Results for crystals of four elements: elastic constant C12, elastic constant C11 and mean nearest-neighbour distance

For 9 crystals of four elements, the elastic constant C12, elastic constant C11 and mean nearest-neighbour distance were calculated with PET-OMAD-S in UPET. The results follow. Mean atomic mass is determined by the formula and was not calculated.

| crystal | structure | C12 (GPa) | mean atomic mass (u) | C11 (GPa) | mean nearest-neighbour distance (Å) |
|---|---|---|---|---|---|
| AlGa5PN5 | P3m1 | 112.1 | 39.72 | 259 | 1.965 |
| Ti2VCN2 | I4mm | 200.0 | 31.12 | 490 | 2.051 |
| ScInAsN | P3m1 | 68.6 | 62.18 | 121 | 2.274 |
| ZrHf2C2N | P3m1 | 120.4 | 81.04 | 443 | 2.280 |
| Al4AsPS3 | P-6m2 | 79.7 | 34.44 | 157 | 2.423 |
| TiTaV2Ge2 | P4mm | 202.3 | 79.33 | 197 | 2.559 |
| Ag2PbAsP | P4mm | 50.4 | 105.77 | 71 | 2.692 |
| MgGeTeSe | P4/mmm | 52.9 | 75.88 | 98 | 2.840 |
| Cd4SnTe4Se | R3m | 34.2 | 115.77 | 80 | 2.961 |

The highest elastic constant C11 in the table belongs to Ti2VCN2 (490 GPa), the lowest to Ag2PbAsP (71 GPa). Crystals with a higher elastic constant C11 tend to have a higher elastic constant C12 as well. The trend does not hold for ZrHf2C2N against TiTaV2Ge2. Although ZrHf2C2N has a higher elastic constant C11, 443 GPa compared with 197 GPa, its elastic constant C12 of 120.4 GPa is lower than the 202.3 GPa of TiTaV2Ge2. The 4 crystals that contain nitrogen have a mean elastic constant C11 of 328 GPa, against 121 GPa for the others.